### Volume per atom, shear modulus and elastic constant C12 for a set of crystals of three elements

This table holds calculated values of the volume per atom, shear modulus and elastic constant C12 for 9 crystals of three elements. All calculations used PBEsol and were run in Quantum ESPRESSO 7.5.

\begin{tabular}{lrrrr}
\hline
crystal & structure & volume per atom (Å³) & shear modulus (GPa) & C12 (GPa) \\
\hline
Ba6GeO8 & Fm-3m & 19.968 & 40.04 & 52.40 \\
CsRbI2 & P-3m1 & 51.890 & 4.37 & 8.54 \\
TaRh2Ir & P4/mmm & 14.362 & 188.13 & 237.25 \\
ScB2C2 & P4/mbm & 8.851 & 119.02 & 283.85 \\
HgCdTe2 & P3m1 & 34.601 & 13.22 & 35.48 \\
KCaF3 & cubic perovskite & 17.071 & 26.85 & 19.37 \\
Pb3Te2Se & P-6m2 & 31.888 & 20.66 & 34.05 \\
KZnAs & P6\_3/mmc & 25.696 & 25.31 & 32.45 \\
VMo2N3 & R32 & 9.384 & 230.46 & 189.22 \\
\hline
\end{tabular}

In most cases, the crystal with the larger volume per atom has the lower shear modulus. Compare Ba6GeO8 and KCaF3: Ba6GeO8 has a larger volume per atom, 19.968 Å³ against 17.071 Å³, and still its shear modulus of 40.04 GPa is higher than the 26.85 GPa of KCaF3. The volume per atom ranges from 8.851 Å³ for ScB2C2 to 51.890 Å³ for CsRbI2.